Below are minimum direct gaps for 10 crystals that contain strontium. These are calculated values, obtained with PBEsol in SIESTA. All structures had first been relaxed using r2SCAN. The mean atomic mass is not a calculated result. It follows from the formula.

\begin{tabular}{lrr}
\hline
crystal & minimum direct gap (eV) & mean atomic mass (u) \\
\hline
BaSrHf2O6 (P4/mmm) & 3.81 & 67.8 \\
Ba3SrNb2O9 (P6\_3/mmc) & 3.35 & 55.3 \\
BaSrZrHfO6 (F-43m) & 3.29 & 59.1 \\
SrZr2PbO6 (P4/mmm) & 3.06 & 57.3 \\
SrHfAl2O6 (P4/mmm) & 2.75 & 41.6 \\
NaSrHfNbO6 (F-43m) & 2.37 & 47.8 \\
SrCaSn2O6 (Fm-3m) & 1.27 & 46.1 \\
SrAlSnH (P3m1) & 1.23 & 58.6 \\
Sr2ScNbO6 (P4/mmm) & 0.88 & 40.9 \\
SrAl2SnO6 (R32) & 0.74 & 35.6 \\
\hline
\end{tabular}

For BaSrHf2O6 the minimum direct gap is 3.81 eV, the largest value here. For SrAl2SnO6 it is 0.74 eV, the smallest value. Crystals with a larger minimum direct gap mostly have a higher mean atomic mass as well.

The tendency does not hold for SrHfAl2O6 and SrAlSnH. Here SrHfAl2O6 has the larger minimum direct gap, 2.75 eV against 1.23 eV, but a lower mean atomic mass, 41.6 u against 58.6 u. The mean minimum direct gap is 3.48 eV for crystals that contain barium, of which there are 3. For the rest it is 1.76 eV.